Change in volume per atom, distance to the site's neighbours and density of states near the Fermi level for a set of point defects in crystals that contain selenium

This table lists the change in volume per atom, distance to the site's neighbours and density of states near the Fermi level of 15 point defects in crystals that contain selenium, which I calculated with PBE+D3(BJ) in the unnamed code.

```
crystal,crystal structure,defect,change in volume (%),mean distance to neighbours (Å),DOS within 0.4 eV of the Fermi level (states/eV per atom)
HfTaSe3S,Cm,25% Sb,1.164,2.8578,0.37
NbWTeSe3,P3m1,"V-doped, cell of 24 atoms",-1.058,2.6133,0.39
Pt3Se4S2,P3m1,3.57% Br,0.535,2.6077,0.25
NbWSeS3,P3m1,"Bi-doped, cell of 24 atoms",3.836,2.7250,0.28
TaSnSe4,P-3m1,"Bi-doped, cell of 24 atoms",4.736,2.8335,0.22
W2Mo2Te5Se3,Pm,"Bi-doped, cell of 24 atoms",-0.039,2.8500,0.38
Hf3TeSe4S,P3m1,"Sb-doped, cell of 36 atoms",-0.483,2.9544,0.20
NbWSe4,P-6m2,"Sb-doped, cell of 24 atoms",4.203,2.7118,0.54
Hf2Te2SeS,Cm,"P-doped, cell of 36 atoms",-0.365,2.5219,0.19
PtTeSe,P3m1,16.7% P,-1.671,2.4524,0.29
Pt5Se8S2,P-3m1,3.12% Sb,0.646,2.6392,0.25
VWSeS3,P3m1,11.1% Cl,-0.287,2.4034,0.29
TaPt3Se6S2,Pm,"N-doped, cell of 36 atoms",-0.674,2.0800,0.26
TiSe2,CdI2 type,"In-doped, cell of 27 atoms",3.239,2.7049,0.35
Hf2TeSe2S,P3m1,25% I,2.357,2.9177,0.27
```

In this table I see no clear relation between the change in volume per atom and the density of states near the Fermi level.